We report here the mean nearest-neighbour distance, transverse speed of sound and bulk modulus of 9 crystals of four elements, each calculated with BEEF-vdW in VASP.

```
crystal             mean nearest-neighbour distance (Å)  transverse speed of sound (km/s)  bulk modulus (GPa)
InCuSeS (Pm)                                       2.42                               2.1               53.99
InCuSeS (Pmm2)                                     2.44                               2.1               54.18
InTlAg2S4 (I-4)                                    2.55                               1.6               43.79
Ca6SiGeO2 (Fm-3m)                                  2.57                               4.1               56.00
MgSnPbTe3 (P3m1)                                   3.15                               1.8               38.56
MgSn3C4N8 (R-3m)                                   1.54                               2.6               62.83
Mg2AlAgSe4 (I-42m)                                 2.50                               2.1               46.27
Ca2NbAlO6 (Fm-3m)                                  2.07                               4.9              170.17
Ca6SiGeO2 (P4/mmm)                                 2.57                               4.1               56.18
```

Crystals with a higher bulk modulus tend to have a higher transverse speed of sound as well. Exceptions do occur. MgSn3C4N8 has a higher bulk modulus than Ca6SiGeO2 (Fm-3m) (62.83 GPa against 56.00 GPa), yet its transverse speed of sound is lower (2.6 km/s against 4.1 km/s). Of all entries, Ca2NbAlO6 has the highest transverse speed of sound (4.9 km/s) and InTlAg2S4 the lowest (1.6 km/s).